### Calculated density of states near the Fermi level, change in volume per atom and distance to the site's neighbours of point defects in crystals that contain gallium

For 10 point defects in crystals that contain gallium, density of states near the Fermi level, change in volume per atom and distance to the site's neighbours were computed with GPAW at the PBEsol level and are collected below.

```
crystal    crystal structure                                             defect  DOS within 0.4 eV of the Fermi level (states/eV per atom)  change in volume (%)  mean distance to neighbours (Å)
Cr3Ga                  Pm-3n                                           12.5% Hg                                                      0.711                   1.7                           2.6221
Ga4Ru3                  C2/m  16.7% Ag, −0.5% biaxial strain in the (100) plane                                                      0.648                   3.7                           2.6603
Ti3Ga4Mo3               Amm2                                             25% Si                                                      0.461                  −1.5                           2.5472
Ga2Pt           antifluorite                         Zn-doped, cell of 24 atoms                                                      0.418                  −0.2                           2.5926
Ga3Ir               P4_2/mnm                                           12.5% Mn                                                      0.295                  −0.8                           2.4181
AlGaAu                  R-3m                         Pt-doped, cell of 24 atoms                                                      0.285                  −0.7                           2.5530
GaMoAs                  Fmm2  11.1% Sb, +0.8% biaxial strain in the (110) plane                                                      0.277                   0.8                           2.9250
LiGa2Pd              Heusler                         Co-doped, cell of 32 atoms                                                      0.269                  −1.6                           2.5200
Li2Ga                   Cmcm                         Zn-doped, cell of 36 atoms                                                      0.261                   0.0                           2.8920
Ga                      Cmce                         Sn-doped, cell of 32 atoms                                                      0.240                   1.7                           2.8350
```

With 3.7 %, the change in volume per atom of Ga4Ru3 with 16.7% Ag is the largest in the set. At the other end, Co-doped LiGa2Pd has −1.6 %. Where the distance to the site's neighbours is larger, the change in volume per atom is usually larger too. For GaMoAs with 11.1% Sb and Ga4Ru3 with 16.7% Ag, the trend is reversed: 2.9250 Å against 2.6603 Å in distance to the site's neighbours, but 0.8 % against 3.7 % in change in volume per atom, so the change in volume per atom of GaMoAs with 11.1% Sb is smaller.